Here we present band gap, density, effective hole mass and volume per atom for 16 crystals that contain lithium, all calculated with optB88-vdW in SIESTA.

```
crystal     structure  band gap (eV)  density (g/cm³)  hole mass (mₑ)  volume per atom (Å³)
NaLiAl2Se4     C222_1           2.54            3.205            0.88                  25.9
LiBr         wurtzite           5.02            2.795            1.15                  25.8
Li2ZnSnSe4        I-4           1.31            4.207            0.43                  25.4
LiLu4ScS8       F-43m           1.92            5.038            0.70                  23.7
LiLu4AlS8       F-43m           1.08            5.149            0.55                  22.8
NaLiAl2S4      C222_1           3.43            1.985            1.07                  22.2
Li3PS4          I-42m           2.62            1.894            1.29                  19.7
Li3AgCl4        Pm-3m           1.85            2.939            0.60                  19.1
LiScS2           R-3m           1.49            2.677            0.52                  18.0
LiCl        rock salt           6.43            2.065            1.35                  17.0
Li6SeS2        I4/mmm           3.42            2.047            0.76                  16.7
KLiTaNbO6          C2           3.61            4.995            1.51                  13.8
LiTaNbAgO6         C2           2.25            6.080            2.32                  13.2
LiScO2       P4_12_12           4.30            2.643            4.91                  13.2
LiScO2       P6_3/mmc           3.83            2.752            1.15                  12.7
NaLiAl2O4      C222_1           4.10            2.587            2.70                  11.9
```

Crystals with a larger effective hole mass tend to have a larger band gap as well. The trend does not hold for LiTaNbAgO6 and LiBr. Although LiTaNbAgO6 has the larger effective hole mass (2.32 mₑ versus 1.15 mₑ), its band gap of 2.25 eV is smaller than the 5.02 eV of LiBr.

Likewise, NaLiAl2O4 combines a larger effective hole mass than LiCl (2.70 mₑ compared with 1.35 mₑ) with a band gap that is smaller (4.10 eV compared with 6.43 eV). In this set, the band gap spans 1.08 eV (LiLu4AlS8) to 6.43 eV (LiCl).